**Worked example: lattice parameter c and density of states near the Fermi level of crystals of space group P2/m that contain iodine**

The table below lists the lattice parameter c and density of states near the Fermi level of 6 crystals of space group P2/m that contain iodine, all calculated with PBE+D3(BJ) in VASP.

```
crystal    c (Å)  DOS within 0.2 eV of the Fermi level (states/eV per atom)
ScNbP2I2   6.433                                                       0.37
NbBiP2I2   7.121                                                       0.46
NbAlP2I2   6.426                                                       0.47
NbGaP2I2   6.603                                                       0.53
NbInP2I2   6.957                                                       0.53
NbAlAs2I2  6.619                                                       0.57
```

The density of states near the Fermi level ranges from 0.37 states/eV per atom for ScNbP2I2 up to 0.57 states/eV per atom for NbAlAs2I2. Knowing the density of states near the Fermi level of a crystal in this table tells us little about its lattice parameter c.